Calculated band gap, electron affinity and ionisation energy of films with (11-20) faces that contain oxygen

We collect here the band gap, electron affinity and ionisation energy of 9 films with (11-20) faces that contain oxygen. Each value was computed with LDA using GPAW. All calculations start from structures that had been relaxed with PBE.

```
crystal,crystal structure,film,band gap (eV),electron affinity (eV),ionisation energy (eV)
AlGaO3(11-20),R3c,9.9 Å,2.1,5.35,7.424
Al2O3(11-20),R-3,4.8 Å,3.3,3.99,7.289
Li2WGeO6(11-20),R-3,10.1 Å,2.1,4.82,6.885
ZnBeO2(11-20),P3m1,5.9 Å,2.5,4.02,6.515
MgZnO2(11-20),R3m,6.5 Å,2.0,4.07,6.022
Be3Se2O(11-20),–,"11 Å, O at the surface",3.1,1.91,5.051
LiO(11-20),P6_3/mmc,7.9 Å,1.8,3.08,4.828
Y2Te2O(11-20),P-6m2,8.0 Å,0.8,3.68,4.495
LiNbO2(11-20),P6_3/mmc,7.3 Å,0.3,3.03,3.370
```

Where the ionisation energy is higher, the electron affinity is usually larger as well. Al2O3(11-20) runs against this tendency when compared with MgZnO2(11-20). Its ionisation energy is higher, with 7.289 eV as opposed to 6.022 eV. Its electron affinity, however, is smaller, with 3.99 eV as opposed to 4.07 eV. At 5.35 eV, the electron affinity of AlGaO3(11-20) is the largest in the set. At 1.91 eV, that of Be3Se2O(11-20) is the smallest.